For 6 crystals of space group Pmn2_1 that contain oxygen, the table gives the density, mean nearest-neighbour distance, effective hole mass and minimum direct gap as calculated with PBEsol in CP2K.

| crystal | density (g/cm³) | mean nearest-neighbour distance (Å) | hole mass (mₑ) | minimum direct gap (eV) |
|---|---|---|---|---|
| NbVO5 | 4.0 | 1.77 | 2.173 | 2.0 |
| Ba2CdHgO4 | 7.7 | 2.36 | 1.873 | 0.6 |
| ZrSiO4 | 4.9 | 1.87 | 1.817 | 2.5 |
| SnSiO4 | 5.7 | 1.87 | 1.768 | 1.8 |
| TiSiO4 | 4.2 | 1.83 | 1.716 | 1.6 |
| HfGeO4 | 8.0 | 1.95 | 1.680 | 1.8 |

The density mostly increases along with the mean nearest-neighbour distance: a larger mean nearest-neighbour distance usually comes with a higher density. Ba2CdHgO4 departs from this trend: its mean nearest-neighbour distance is larger than that of HfGeO4 (2.36 Å against 1.95 Å), yet its density is lower (7.7 g/cm³ against 8.0 g/cm³). HfGeO4 has the highest density in the table (8.0 g/cm³), and NbVO5 has the lowest density (4.0 g/cm³). The mean density is 4.9 g/cm³ among the 3 crystals that contain silicon and 6.6 g/cm³ among the others.